Minimum direct gaps of crystals that contain gallium

We consider 7 crystals that contain gallium. Their minimum direct gaps were calculated at the PBEsol+D3(BJ) level with GPAW and are listed in the table. The calculations start from structures that had been relaxed with LDA. The column for the mean atomic mass is derived from the formula rather than from the calculations.

```json
[
  {"crystal": "Ga5As4P", "structure": "I-4", "mean atomic mass (u)": 67.93, "minimum direct gap (eV)": 0.97},
  {"crystal": "Ga4Sb2AsP", "structure": "I-4", "mean atomic mass (u)": 78.54, "minimum direct gap (eV)": 0.72},
  {"crystal": "AlGa2Sb3", "structure": "P3m1", "mean atomic mass (u)": 88.62, "minimum direct gap (eV)": 0.46},
  {"crystal": "GaInO3", "structure": "R-3", "mean atomic mass (u)": 46.51, "minimum direct gap (eV)": 2.11},
  {"crystal": "GaIn2P3", "structure": "P3m1", "mean atomic mass (u)": 65.38, "minimum direct gap (eV)": 0.67},
  {"crystal": "Ga4Sb2PN", "structure": "I-4", "mean atomic mass (u)": 70.92, "minimum direct gap (eV)": 0.44},
  {"crystal": "GaInCu2O4", "structure": "P2/m", "mean atomic mass (u)": 46.95, "minimum direct gap (eV)": 0.75}
]
```

Crystals with a higher mean atomic mass tend to have a smaller minimum direct gap, although the trend is not strict. Ga5As4P runs against this trend. Its mean atomic mass is higher than that of GaIn2P3 (67.93 u against 65.38 u), yet its minimum direct gap is larger (0.97 eV against 0.67 eV). GaInO3 and GaInCu2O4 have nearly the same mean atomic mass, 46.51 u and 46.95 u, but clearly different minimum direct gaps, 2.11 eV and 0.75 eV. The values of the minimum direct gap span a range between Ga4Sb2PN, at 0.44 eV, and GaInO3, at 2.11 eV. Averaged over the 3 crystals that contain antimony, the minimum direct gap is 0.54 eV. For the remaining crystals, the average is 1.12 eV.